## Point defects in crystals that contain tin: outward shift of the neighbours, defect formation energy and maximum shift of a host atom

For 17 point defects in crystals that contain tin, the outward shift of the neighbours, defect formation energy and maximum shift of a host atom were computed with PBEsol, using VASP. The results are given in the table.

```json
[
  {"crystal": "Si11Sn", "crystal structure": "P-4m2", "defect": "Si vacancy (site 6 of 6), cell of 23 atoms", "mean outward shift of neighbours (Å)": -0.16, "defect formation energy (eV)": 3.2, "max. shift of a host atom (Å)": 1.024},
  {"crystal": "AuSn", "crystal structure": "NiAs type", "defect": "Au vacancy, cell of 31 atoms", "mean outward shift of neighbours (Å)": -0.11, "defect formation energy (eV)": 0.6, "max. shift of a host atom (Å)": 0.162},
  {"crystal": "SnC", "crystal structure": "P6_3mc", "defect": "Sn vacancy (site 1 of 2), cell of 31 atoms", "mean outward shift of neighbours (Å)": 0.20, "defect formation energy (eV)": 7.8, "max. shift of a host atom (Å)": 0.211},
  {"crystal": "Hf2GeSnO8", "crystal structure": "Pmmm", "defect": "O vacancy (site 1 of 6), cell of 23 atoms", "mean outward shift of neighbours (Å)": -0.14, "defect formation energy (eV)": 4.1, "max. shift of a host atom (Å)": 0.737},
  {"crystal": "SnS2", "crystal structure": "–", "defect": "S-on-Sn antisite, sheet, cell of 36 atoms", "mean outward shift of neighbours (Å)": -0.12, "defect formation energy (eV)": 3.3, "max. shift of a host atom (Å)": 0.131},
  {"crystal": "Si3SnO8", "crystal structure": "C2", "defect": "Si vacancy (site 2 of 2), cell of 23 atoms", "mean outward shift of neighbours (Å)": -0.22, "defect formation energy (eV)": 16.0, "max. shift of a host atom (Å)": 0.585},
  {"crystal": "Si4Ge3Sn", "crystal structure": "Cm", "defect": "Ge-on-Sn antisite, cell of 32 atoms", "mean outward shift of neighbours (Å)": -0.12, "defect formation energy (eV)": -0.4, "max. shift of a host atom (Å)": 0.143},
  {"crystal": "Ti2SnB", "crystal structure": "P6_3/mmc", "defect": "B vacancy, cell of 31 atoms", "mean outward shift of neighbours (Å)": 0.04, "defect formation energy (eV)": 2.0, "max. shift of a host atom (Å)": 0.045},
  {"crystal": "SiGeSnN4", "crystal structure": "Pm", "defect": "Ge vacancy (site 1 of 2), cell of 27 atoms", "mean outward shift of neighbours (Å)": 0.16, "defect formation energy (eV)": 9.1, "max. shift of a host atom (Å)": 0.401},
  {"crystal": "HfSn3O8", "crystal structure": "Cmmm", "defect": "Sn vacancy (site 1 of 2), cell of 23 atoms", "mean outward shift of neighbours (Å)": 0.17, "defect formation energy (eV)": 12.2, "max. shift of a host atom (Å)": 0.529},
  {"crystal": "SiGeSn2", "crystal structure": "R3m", "defect": "Sn-on-Si antisite, cell of 28 atoms", "mean outward shift of neighbours (Å)": 0.16, "defect formation energy (eV)": -0.1, "max. shift of a host atom (Å)": 0.169},
  {"crystal": "VSnO4", "crystal structure": "Cmmm", "defect": "O vacancy (next to 1 Sn and 2 V), cell of 23 atoms", "mean outward shift of neighbours (Å)": 0.30, "defect formation energy (eV)": 4.1, "max. shift of a host atom (Å)": 0.382},
  {"crystal": "SiGeSn2O8", "crystal structure": "C2/m", "defect": "Ge-on-Sn antisite, cell of 36 atoms", "mean outward shift of neighbours (Å)": -0.11, "defect formation energy (eV)": -0.1, "max. shift of a host atom (Å)": 0.132},
  {"crystal": "Na4SnO3", "crystal structure": "Cc", "defect": "Na vacancy (site 4 of 4), cell of 31 atoms", "mean outward shift of neighbours (Å)": 0.26, "defect formation energy (eV)": 2.1, "max. shift of a host atom (Å)": 0.312},
  {"crystal": "In3Au2Sn", "crystal structure": "R3m", "defect": "Au-on-Sn antisite, cell of 24 atoms", "mean outward shift of neighbours (Å)": 0.04, "defect formation energy (eV)": 0.4, "max. shift of a host atom (Å)": 0.138},
  {"crystal": "SiGe2SnO8", "crystal structure": "P2", "defect": "O vacancy (site 4 of 4), cell of 23 atoms", "mean outward shift of neighbours (Å)": -0.08, "defect formation energy (eV)": 4.0, "max. shift of a host atom (Å)": 0.306},
  {"crystal": "Si4GeSn3", "crystal structure": "P-43m", "defect": "Si-on-Ge antisite, cell of 32 atoms", "mean outward shift of neighbours (Å)": -0.04, "defect formation energy (eV)": 0.0, "max. shift of a host atom (Å)": 0.045}
]
```

Crystals with a higher defect formation energy mostly have a larger maximum shift of a host atom as well, though this is a tendency and not a strict rule. The Sn vacancy in SnC and the Si vacancy in Si11Sn go against this trend. The Sn vacancy in SnC has the higher defect formation energy of the two (7.8 eV against 3.2 eV), yet its maximum shift of a host atom (0.211 Å) is smaller than that of the Si vacancy in Si11Sn (1.024 Å). Each defect is neutral, and its energy is taken relative to the pure elements with which atoms are exchanged.